The table below gives the electron affinity and minimum direct gap for 14 films that contain aluminium. All values were obtained from LDA calculations carried out in SIESTA 5.4.2. The structures entering the calculations were taken from an earlier relaxation with PBE.

```
crystal	crystal structure	film	electron affinity (eV)	minimum direct gap (eV)
Al2O3(0001)	R-3c	13.1 Å	2.0	4.887
AlBN2(11-20)	R3m	8.6 Å	3.0	2.606
AlInCu2Se4(11-20)	P-3m1	3.9 Å	3.8	1.986
AlGa2As3(11-20)	P3m1	4.1 Å	3.7	1.800
Al3GaSb4(11-20)	R3m	4.4 Å	3.7	1.463
GaAlSb2(010)	Cm	4.4 Å	3.9	1.407
InAlSb2(11-20)	R3m	4.5 Å	3.8	1.377
AlInS3(11-20)	R3c	9.5 Å	5.0	1.195
Al2SbP(010)	Cm	8.3 Å	4.3	1.175
Al2InP2N(11-20)	P3m1	7.5 Å	4.2	1.155
Al5AsP4(100)	I-4	4.4 Å	4.6	0.959
AlIn2N3(100)	Cmc2_1	15.4 Å	4.6	0.815
AlGa2In2As5(11-20)	R3m	6.3 Å	4.8	0.649
AlGaIn2N4(11-20)	P3m1	5.1 Å	4.9	0.545
```

For the majority of entries, a crystal whose electron affinity is larger than that of another has a smaller minimum direct gap. Comparing AlInS3(11-20) and AlIn2N3(100) shows a deviation from this behaviour, since AlInS3(11-20) combines a larger electron affinity (5.0 eV against 4.6 eV) with a minimum direct gap that is larger (1.195 eV against 0.815 eV). With a minimum direct gap of 4.887 eV, Al2O3(0001) stands at the upper end of the range, while AlGaIn2N4(11-20), at 0.545 eV, marks the lower end.